The table lists the outward shift of the neighbours, maximum shift of a host atom and defect formation energy of 12 chlorine vacancies in crystals that contain chlorine, calculated with PBE in Quantum ESPRESSO.

| crystal | crystal structure | defect | mean outward shift of neighbours (Å) | max. shift of a host atom (Å) | defect formation energy (eV) |
|---|---|---|---|---|---|
| Li6ZnCl8 | Fm-3m | Cl vacancy (6-fold site), cell of 29 atoms | 0.0 | 0.02 | 4.6 |
| LuBi2ClO4 | P4/mmm | Cl vacancy, cell of 31 atoms | 0.0 | 0.02 | 3.1 |
| NaCl | rock salt | Cl vacancy, cell of 31 atoms | 0.0 | 0.03 | 4.6 |
| CsSrCl3 | Cmcm | Cl vacancy (4-fold site), cell of 29 atoms | -0.1 | 0.06 | 4.5 |
| CsRbClF | P4mm | Cl vacancy, cell of 31 atoms | 0.0 | 0.07 | 4.4 |
| CsK3Cl4 | Pm-3m | Cl vacancy (next to 6 K), cell of 31 atoms | 0.1 | 0.08 | 4.4 |
| CsMgCl3 | P6_3/mmc | Cl vacancy, cell of 29 atoms | 0.0 | 0.11 | 4.3 |
| CsScCl3 | P6_3/mmc | Cl vacancy, cell of 29 atoms | 0.0 | 0.13 | 4.1 |
| RbNiCl3 | P6_3/mmc | Cl vacancy, cell of 29 atoms | 0.1 | 0.15 | 1.8 |
| CdCl2 | – | Cl vacancy, sheet, cell of 35 atoms | 0.0 | 0.16 | 1.5 |
| K3Mn2Cl7 | I4/mmm | Cl vacancy (site 3 of 3), cell of 23 atoms | 0.3 | 0.29 | 3.2 |
| Au2BrCl | I4_1md | Cl vacancy, −2.4% biaxial strain in the (001) plane, cell of 31 atoms | 0.1 | 0.84 | 1.9 |

Crystals with a higher defect formation energy tend to have a smaller maximum shift of a host atom. The Cl vacancy in CsK3Cl4 runs against this trend: its defect formation energy is higher than that of the Cl vacancy in LuBi2ClO4 (4.4 eV against 3.1 eV), yet its maximum shift of a host atom, at 0.08 Å, is larger than the 0.02 Å of the Cl vacancy in LuBi2ClO4.

The defects are neutral, and their energies are for atoms exchanged with the pure elements.